**Band gaps for crystals that contain tellurium**

This table collects calculated band gaps for 10 crystals that contain tellurium, obtained with PBE as implemented in Quantum ESPRESSO. From the formula alone follows the mean atomic mass, so this column is not a calculated result.

```
crystal,structure,mean atomic mass (u),band gap (eV)
Na2Ag2TeO,Cmm2,68,1.453
K3GaTe3,P2_1/c,81,1.675
BeCdTeSe,Pmm2,82,0.943
Fe4Te3Se,Fmm2,86,0.000
In2TeSe,Pmn2_1,109,0.641
PdTe2,CdI2 type,121,0.000
BiSb3Te4Se2,Cm,124,0.271
ZnPbTe2,I4/mcm,132,0.000
Cd3Hg2Te4Se,I-4m2,133,0.000
Pb5Te3SeS,I4mm,153,0.519
```

There is a tendency for the mean atomic mass to be lower where the band gap is larger. Compared with Fe4Te3Se, Pb5Te3SeS has the larger band gap (0.519 eV against 0.000 eV), but its mean atomic mass, 153 u, is higher than the 86 u of Fe4Te3Se.